The table lists formation energies for 17 crystals of space group Pm, calculated with PBE+D3(BJ) in VASP 6.6.1. The mean atomic mass follows from the chemical formula and is therefore not an output of the calculations.

```
crystal        formation energy (eV/atom)  mean atomic mass (u)
Re4Te5Se3                           -0.04                   135
ReTeSe                              -0.10                   131
TaSn3Te3Se5                         -0.19                   110
LiInBiSb7Te14                       -0.21                   124
SnTeS                               -0.27                    93
TiMo3Te8                            -0.33                   113
ScSb3Te5Se                          -0.43                   113
Ga8Te3Se3S2                         -0.47                    78
TaNbW2Se7S                          -0.72                   102
Nb2W2Se7S                           -0.74                    95
Ti2W2Se5S3                          -0.84                    80
Nb2SeS3                             -1.09                    60
ZrHf3Te2Se6                         -1.20                   113
Hf2I3Br3                            -1.37                   122
ZrHfSe3O3                           -1.60                    69
Hf2Ti2Br3N4Cl                       -1.70                    65
Nb2SbAsO8                           -2.01                    43
```

The data show a tendency for a higher formation energy to go with a higher mean atomic mass. The tendency does not hold for SnTeS compared with Hf2I3Br3. Although the formation energy of SnTeS is higher (-0.27 eV/atom against -1.37 eV/atom), its mean atomic mass, 93 u, is lower than the 122 u of Hf2I3Br3.